Calculated electron affinity, minimum direct gap and ionisation energy of films that contain oxygen

Calculations with PBE, run in CP2K, provide the electron affinity, minimum direct gap and ionisation energy of the 18 films that contain oxygen below. Before these calculations, a relaxation with PBEsol fixed the crystal structures.

| crystal | crystal structure | film | electron affinity (eV) | minimum direct gap (eV) | ionisation energy (eV) |
|---|---|---|---|---|---|
| GeO2(100) | P4_2/mnm | 11.1 Å | 6.578 | 1.895 | 8.5 |
| TiSiO4(100) | Cmmm | 12.5 Å | 6.272 | 1.272 | 7.5 |
| SnSiO4(010) | Cmmm | 6.4 Å | 5.760 | 1.712 | 7.5 |
| SnO2(0001) | P3_221 | 8.3 Å | 5.425 | 1.949 | 7.3 |
| YNbO4(001) | P2/c | 10.5 Å | 3.758 | 3.570 | 7.2 |
| Sc2O3(0001) | P-3m1 | 11.1 Å | 3.187 | 4.006 | 7.1 |
| GaInO3(0001) | R-3 | 9.4 Å | 4.579 | 1.915 | 6.5 |
| InGaZnO4(11-20) | R3m | 6.6 Å | 4.744 | 1.736 | 6.4 |
| MgTi2O5(001) | Cmcm | 15.0 Å | 3.925 | 2.588 | 6.1 |
| ZnCdO2(11-20) | R3m | 6.7 Å | 4.818 | 0.933 | 5.8 |
| In2O3(0001) | R-3c | 4.8 Å | 4.389 | 1.250 | 5.6 |
| MgHf2O5(001) | Cmcm | 5.2 Å | 2.131 | 3.769 | 5.5 |
| SrHfO3(001) | Pnma | 5.7 Å | 1.971 | 3.241 | 5.2 |
| Mg4ZnO5(110) | I4/m | 9.4 Å | 2.391 | 2.755 | 4.8 |
| CaMgO4(001) | P2_1/c | 7.8 Å | 1.353 | 3.198 | 4.4 |
| ZrO2(010) | P2_1/c | 5.2 Å | 1.541 | 2.294 | 3.8 |
| La2O3(11-20) | P-3m1 | 7.8 Å | 1.098 | 2.857 | 3.8 |
| La3YO6(11-20) | P3m1 | 5.8 Å | 1.152 | 2.621 | 3.7 |

A larger minimum direct gap generally goes along with a smaller electron affinity in this table, although the trend is not strict. Against the trend, the electron affinity of Sc2O3(0001) is larger than that of La3YO6(11-20), 3.187 eV against 1.152 eV, although its minimum direct gap is larger, 4.006 eV against 2.621 eV. No crystal here exceeds Sc2O3(0001) in minimum direct gap (4.006 eV), and none falls below ZnCdO2(11-20) (0.933 eV). A similar minimum direct gap does not mean a similar electron affinity: MgTi2O5(001) has 2.588 eV and 3.925 eV, La3YO6(11-20) has 2.621 eV and 1.152 eV. Averaged over the 3 crystals that contain indium, the minimum direct gap is 1.634 eV. The remaining crystals average 2.577 eV.